### Calculated mean nearest-neighbour distance and surface energy for films with (100) faces that contain oxygen

Calculations with MACE-MPA-0 in MACE gave the mean nearest-neighbour distance and surface energy of 14 films with (100) faces that contain oxygen, which are collected in the table.

| crystal | crystal structure | film | mean nearest-neighbour distance (Å) | surface energy (J/m²) |
|---|---|---|---|---|
| Mg4ZnO5(100) | C2/m | 4.3 Å | 1.88 | 2.677 |
| Mg3Zn2O5(100) | C2/m | 8.6 Å | 2.02 | 2.146 |
| Li3AlGa2O6(100) | C2/m | 12.6 Å | 1.90 | 1.751 |
| SnO2(100) | Pbcn | 7.2 Å | 2.03 | 1.566 |
| IrWO4(100) | Cmmm | 13.2 Å | 1.99 | 1.088 |
| MgZn5O6(100) | C2 | 9.7 Å | 1.95 | 0.941 |
| HfO2(100) | Pca2_1 | 5.2 Å | 2.01 | 0.936 |
| Sr2LiReO6(100) | I4/m | 11.0 Å | 1.98 | 0.897 |
| ScInO3(100) | C2/m | 11.5 Å | 2.08 | 0.884 |
| ZrHfTi2O8(100) | Imm2 | 10.1 Å | 1.93 | 0.726 |
| Zn3SO2(100) | Imm2 | 6.9 Å | 1.99 | 0.520 |
| HfCdAs2O8(100) | I-4m2 | 3.4 Å | 1.82 | 0.514 |
| Na2BiSbO4(100) | C2 | 5.9 Å | 2.11 | 0.438 |
| TiGeO4(100) | Cmmm | 6.4 Å | 1.85 | 0.351 |

The surface energy does not follow the mean nearest-neighbour distance in any evident way here. The mean surface energy is 1.921 J/m² among the 3 crystals that contain magnesium and 0.879 J/m² among the remainder.